Using GPAW with PBEsol, the ionisation energy and minimum direct gap were calculated for 10 films that contain aluminium. The table below shows what came out. The crystal structures used here were relaxed beforehand with a different method, PBE.

\begin{tabular}{lrrrr}
\hline
crystal & crystal structure & film & ionisation energy (eV) & minimum direct gap (eV) \\
\hline
AlN(11-20) & – & 11 Å, Al at the surface & 5.837 & 2.945 \\
AlAuC2N4(010) & C2/m & 4.8 Å & 5.643 & 2.526 \\
GaAlN2(010) & Pmc2\_1 & 5.5 Å & 5.779 & 2.391 \\
AlGa3AsP3(010) & Cm & 7.9 Å & 5.344 & 1.587 \\
GaAlP2(100) & P-4m2 & 13.6 Å & 5.515 & 1.364 \\
AlAs(110) & – & 10 Å, As at the surface & 5.359 & 1.253 \\
AlGaInAs3(010) & Imm2 & 8.3 Å & 5.047 & 1.089 \\
Al4GaP5(100) & I-4 & 13.1 Å & 5.519 & 1.052 \\
AlGaCu2O4(11-20) & P-3m1 & 4.4 Å & 4.708 & 0.822 \\
AlGaInP3(010) & Imm2 & 6.0 Å & 5.375 & 0.765 \\
\hline
\end{tabular}

The minimum direct gap spans a range from 0.765 eV for AlGaInP3(010) up to 2.945 eV for AlN(11-20). These are the smallest and largest values in the table. As a rule, crystals with a larger minimum direct gap also have a higher ionisation energy, though the rule does not hold in every case. One exception is given by AlGa3AsP3(010) and Al4GaP5(100), with values of minimum direct gap of 1.587 eV and 1.052 eV and values of ionisation energy of 5.344 eV and 5.519 eV. Here the crystal with the larger minimum direct gap, AlGa3AsP3(010), has the lower ionisation energy.